For this part of the report, 13 point defects in crystals that contain oxygen were calculated with PBEsol in Quantum ESPRESSO 7.5, and their maximum atomic spin moment and maximum gap near the Fermi level are given in the table.

| crystal | crystal structure | defect | max. spin moment of an atom (μB) | max. gap near the Fermi level (eV) |
|---|---|---|---|---|
| V2CoO6 | C2/m | V vacancy, cell of 26 atoms | 2.42 | 0.20 |
| Na3Cr3GeO8 | P2/m | Cr vacancy (site 2 of 2), cell of 29 atoms | 2.16 | 0.80 |
| Al2Ga2SiO8 | Cm | 12.5% N | 0.53 | 1.68 |
| YNbO4 | C2/c | Y-on-Nb antisite, cell of 24 atoms | 0.45 | 3.26 |
| ScTlMo2O8 | P-3m1 | 4.17% P | 0.30 | 1.76 |
| In2CdO4 | Imma | In vacancy (6-fold site), cell of 27 atoms | 0.29 | 0.36 |
| BaSr2O3 | P-3m1 | Sr vacancy, cell of 23 atoms | 0.24 | 2.73 |
| GaInCu2O4 | P-3m1 | In vacancy, cell of 31 atoms | 0.22 | 0.45 |
| HfTiO4 | Pmn2_1 | Cl-doped, cell of 24 atoms | 0.19 | 3.03 |
| Na2CO3 | C2/m | 12.5% B | 0.18 | 3.86 |
| Al2O3 | C2/m | Pb-doped, cell of 40 atoms | 0.17 | 2.28 |
| BPO4 | I-4 | P vacancy, cell of 29 atoms | 0.16 | 4.69 |
| GaBO3 | R-3c | Cd-doped, cell of 40 atoms | 0.08 | 3.86 |

I found that a larger maximum gap near the Fermi level usually went together with a smaller maximum atomic spin moment. This did not hold for the Y-on-Nb antisite in YNbO4 and the In vacancy in GaInCu2O4. The maximum gap near the Fermi level of the Y-on-Nb antisite in YNbO4 was larger, 3.26 eV against 0.45 eV, yet its maximum atomic spin moment was larger, 0.45 μB against 0.22 μB. The maximum gap near the Fermi level ranged from 0.20 eV for the V vacancy in V2CoO6 to 4.69 eV for the P vacancy in BPO4.